The table lists band gap and volume per atom for 15 crystals that contain yttrium. All values were calculated with r2SCAN in VASP.

| crystal | structure | band gap (eV) | volume per atom (Å³) |
|---|---|---|---|
| Y3H5C | P-62m | 0.00 | 12.906 |
| Y3AlN | Pm-3m | 0.00 | 21.686 |
| Y3ScB8 | P6/mmm | 0.00 | 11.660 |
| YCoIr4 | Cmmm | 0.00 | 16.361 |
| Y3Al4Ni | Im-3m | 0.00 | 21.127 |
| Y2Mg3Ag5 | Amm2 | 0.00 | 22.086 |
| Th3YN4 | Pm-3m | 0.00 | 16.718 |
| La2YCd3 | P-3m1 | 0.00 | 29.070 |
| Ca2YPC | P4/mmm | 0.00 | 22.338 |
| Y4AsPSe3 | P-6m2 | 0.00 | 27.540 |
| YSc2AlN4 | P2/m | 0.69 | 11.617 |
| Y2WO6 | Cmce | 0.84 | 12.973 |
| Y3Sc2Al3N8 | Cm | 1.68 | 12.413 |
| YScAl4N6 | Pm | 1.85 | 10.595 |
| YIn3O6 | Pm | 2.02 | 12.565 |

Volume per atom ranges from 10.595 Å³ for YScAl4N6 to 29.070 Å³ for La2YCd3. There is a tendency here. Crystals with a larger volume per atom usually have a smaller band gap. Y2WO6 goes against this: its volume per atom is larger than that of Y3ScB8 (12.973 Å³ against 11.660 Å³), yet its band gap is larger (0.84 eV against 0.00 eV). Similar volume per atom does not mean similar band gap here. Y3H5C and Y2WO6 have 12.906 Å³ and 12.973 Å³, but 0.00 eV and 0.84 eV. Makeability is not shown here. Some entries are crystals that exist only on paper.